Listed below are 16 crystals that contain cadmium with their elastic constant C13 and Debye temperature. These are calculated values, obtained with SevenNet-0 in SevenNet 0.13.0.

```
crystal,structure,C13 (GPa),elastic Debye temperature (K)
Cd4HgO5,I4/m,108.8,287.65
ScInCdO4,R3m,90.3,341.80
MgZn2CdO4,P3m1,86.4,351.10
Zn4CdS5,I-4m2,56.0,306.85
ZnCdGeSnO6,R3,49.6,358.54
MgCdNF,P3m1,44.2,280.67
Cd2SnSe3,P-3m1,43.9,210.77
CdPbSe2,R-3m,42.1,183.85
CdGeAs2,I-42d,42.1,171.42
Cd2TeSe,P4/mmm,40.2,190.40
AlGa3Cd4As4S4,R3m,37.8,216.29
Cd3HgSeS3,P3m1,35.0,176.96
Cd7HgTe2S6,P3m1,32.6,170.01
Cd2TeS,P3m1,29.2,151.01
AlGaCdS4,I-4,28.7,275.33
ZnCd2HgTe4,P3m1,25.5,135.00
```

The elastic constant C13 is highest for Cd4HgO5 and lowest for ZnCd2HgTe4, at 108.8 GPa and 25.5 GPa. Crystals with a higher elastic constant C13 tend, on the whole, to have a higher Debye temperature as well. For CdGeAs2 and AlGaCdS4 the tendency is reversed. The elastic constant C13 is 42.1 GPa for CdGeAs2 and 28.7 GPa for AlGaCdS4, while the Debye temperature is 171.42 K and 275.33 K, so that the Debye temperature of CdGeAs2 is lower despite its higher elastic constant C13. Of the crystals in the table, 4 contain oxygen. Their mean elastic constant C13 is 83.8 GPa, while that of the others is 38.1 GPa.